For 18 point defects in crystals that contain oxygen, MACE-MPA-0+D3(BJ) calculations in MACE yield the distance to the site's neighbours and change in volume per atom shown in the table.

| crystal | crystal structure | defect | mean distance to neighbours (Å) | change in volume (%) |
|---|---|---|---|---|
| LiIO3 | P6_3 | 16.7% N | 2.134 | -0.20 |
| Nb2O5 | C2/c | 12.5% V | 1.945 | -1.53 |
| HgO | Pnma | Al-doped, cell of 32 atoms | 1.809 | -2.28 |
| MgZn3O4 | Pm | 12.5% N | 1.959 | 0.04 |
| LiTaO3 | R-3 | 25% W | 2.015 | 0.50 |
| CdH2O2 | P-3m1 | Bi-doped, cell of 45 atoms | 2.393 | 1.31 |
| GaHO2 | Pnma | 25% Pb | 2.336 | 12.80 |
| MgZn5O6 | Cm | 16.7% N | 1.951 | -0.28 |
| NbCuO3 | R-3c | Mo-doped, cell of 40 atoms | 2.076 | -0.03 |
| AlGaIn2O6 | P-6m2 | Si-doped, cell of 40 atoms | 1.776 | -0.14 |
| Mg3ZnO4 | P4/mmm | Al-doped, cell of 32 atoms | 1.949 | 0.30 |
| Al4SiO8 | C2/m | 6.25% N | 1.912 | 0.70 |
| Sr6SiGeO2 | Imm2 | 25% N | 2.522 | 1.83 |
| Sr3Al2O6 | I4/mmm | S-doped, cell of 44 atoms | 2.196 | 3.48 |
| LiNbO3 | R3c | S-doped, cell of 40 atoms | 2.350 | 2.62 |
| La2O3 | P-3m1 | P-doped, cell of 30 atoms | 2.747 | 5.00 |
| Al2O3 | R-3c | F-doped, cell of 40 atoms | 2.063 | 0.88 |
| NbAlO4 | Pnc2 | Si-doped, cell of 24 atoms | 1.825 | -2.29 |

At 12.80 %, the change in volume per atom of GaHO2 with 25% Pb is the largest in the set. Si-doped NbAlO4 has the smallest, -2.29 %. A larger distance to the site's neighbours usually goes with a larger change in volume per atom in this set. One exception is LiIO3 with 16.7% N compared with Al4SiO8 with 6.25% N. Its distance to the site's neighbours is larger (2.134 Å against 1.912 Å), while its change in volume per atom is smaller (-0.20 % against 0.70 %).